Crystals that contain iodine: band gaps

The band gaps given here for 15 crystals that contain iodine are computed values. They come from PBEsol calculations carried out with GPAW 26.7.0. The geometries used here come from an earlier relaxation with PBE. Unlike the other columns, the mean atomic mass is not computed. It is fixed by the composition. Measured band gaps are usually larger than those obtained with PBEsol. Whether every crystal listed here can be made is not shown by these calculations. Some are known only on paper.

| crystal | structure | mean atomic mass (u) | band gap (eV) |
|---|---|---|---|
| Sr3As4P2I4 | P3m1 | 87.1 | 0.0 |
| K2HgSnI6 | P4/mmm | 115.9 | 0.0 |
| Cs2SnICl5 | I4mm | 76.5 | 1.6 |
| NaAlAsI | Fmmm | 62.9 | 1.1 |
| Na2HgSI | P4/mmm | 81.1 | 0.0 |
| AlI3O9 | P6_3 | 42.4 | 2.6 |
| Co2PI | P-6m2 | 68.9 | 0.0 |
| Cs4InTl3I8 | P-3m1 | 142.2 | 2.5 |
| ZnAl2P2I2 | C2 | 62.2 | 1.0 |
| Cs2AlCuI6 | Fm-3m | 111.8 | 0.0 |
| Cs2Pb2I3Cl3 | Pmm2 | 116.7 | 1.8 |
| MgCuPI | Pmm2 | 61.4 | 0.0 |
| BaI2 | Pnma | 130.4 | 3.4 |
| CsRbICl | R3m | 95.2 | 3.7 |
| MnZnPI | P3m1 | 69.5 | 0.0 |

Within this set, the band gap does not follow the mean atomic mass in any evident way. 3 crystals in the table contain chlorine. Their mean band gap is 2.4 eV. The remaining crystals average 0.9 eV.